Work function and density of states near the Fermi level of films with (010) faces

Below are work function and density of states near the Fermi level of 9 films with (010) faces. All values come from LDA calculations in CP2K. The underlying structures come from a prior relaxation with PBEsol.

| crystal | crystal structure | film | work function (eV) | DOS within 0.2 eV of the Fermi level (states/eV per atom) |
|---|---|---|---|---|
| Al3CoNi2(010) | P2_1/m | 6.0 Å | 4.9 | 0.578 |
| CuAg2Sn(010) | P2_1/m | 4.5 Å | 4.8 | 0.510 |
| TiAs2(010) | Pnnm | 9.8 Å | 4.8 | 0.707 |
| Fe3Co(010) | Immm | 4.0 Å | 4.6 | 0.967 |
| TiCoSi(010) | Pnma | 3.7 Å | 4.6 | 0.895 |
| Ni2SiGe(010) | Pmc2_1 | 5.7 Å | 4.5 | 0.639 |
| Al4Co3(010) | Cm | 5.4 Å | 4.2 | 1.150 |
| ZrTiSi2(010) | Pmc2_1 | 10.3 Å | 4.0 | 0.712 |
| V2C(010) | Pbcn | 5.7 Å | 3.8 | 1.038 |

Crystals with a larger work function mostly have a lower density of states near the Fermi level. Fe3Co(010) departs from this. Its work function is larger than that of ZrTiSi2(010) (4.6 eV against 4.0 eV), yet its density of states near the Fermi level is higher (0.967 states/eV per atom against 0.712 states/eV per atom). The density of states near the Fermi level ranges from 0.510 states/eV per atom for CuAg2Sn(010) to 1.150 states/eV per atom for Al4Co3(010).